## Table of volume per atom and density for crystals that contain tungsten

Scope: 11 crystals that contain tungsten. Quantities: volume per atom and density. Method: PBE, run in the unnamed code. Mean atomic mass is derived from the formula, not from the calculations.

```json
[
  {"crystal": "Ti2W3N5 (P-6m2)", "volume per atom (Å³)": 10.09, "density (g/cm³)": 11.8, "mean atomic mass (u)": 71.7},
  {"crystal": "W3B (Cu3Au type)", "volume per atom (Å³)": 14.01, "density (g/cm³)": 16.7, "mean atomic mass (u)": 140.6},
  {"crystal": "CoW2 (P-62m)", "volume per atom (Å³)": 14.41, "density (g/cm³)": 16.4, "mean atomic mass (u)": 142.2},
  {"crystal": "TaW2Ge3 (P6_3/mcm)", "volume per atom (Å³)": 16.32, "density (g/cm³)": 13.0, "mean atomic mass (u)": 127.8},
  {"crystal": "W3Se (Cu3Au type)", "volume per atom (Å³)": 16.49, "density (g/cm³)": 15.9, "mean atomic mass (u)": 157.6},
  {"crystal": "W2Si3 (Cmmm)", "volume per atom (Å³)": 19.39, "density (g/cm³)": 7.7, "mean atomic mass (u)": 90.4},
  {"crystal": "W3Sn2P (P6/mmm)", "volume per atom (Å³)": 20.48, "density (g/cm³)": 11.1, "mean atomic mass (u)": 136.7},
  {"crystal": "WSb2 (fluorite)", "volume per atom (Å³)": 24.21, "density (g/cm³)": 9.8, "mean atomic mass (u)": 142.5},
  {"crystal": "Au2W3 (P6/mmm)", "volume per atom (Å³)": 25.59, "density (g/cm³)": 12.3, "mean atomic mass (u)": 189.1},
  {"crystal": "WGe (P4_2/mmc)", "volume per atom (Å³)": 26.79, "density (g/cm³)": 7.9, "mean atomic mass (u)": 128.2},
  {"crystal": "Rb3W (Cu3Au type)", "volume per atom (Å³)": 47.16, "density (g/cm³)": 3.9, "mean atomic mass (u)": 110.1}
]
```

Sorting by density shows a tendency: a higher density is usually paired with a smaller volume per atom. The tendency does not hold for W3Se and Ti2W3N5. Although W3Se has the higher density, 15.9 g/cm³ against 11.8 g/cm³, its volume per atom of 16.49 Å³ is larger than the 10.09 Å³ of Ti2W3N5. W3Se has the larger volume per atom but is the denser of the two. The reason is the heavier atoms of W3Se, with a mean atomic mass of 157.6 u against 71.7 u for Ti2W3N5. Density is mean atomic mass over volume per atom, so the higher mass outweighs the larger volume. The volume per atom ranges from 10.09 Å³ for Ti2W3N5 to 47.16 Å³ for Rb3W.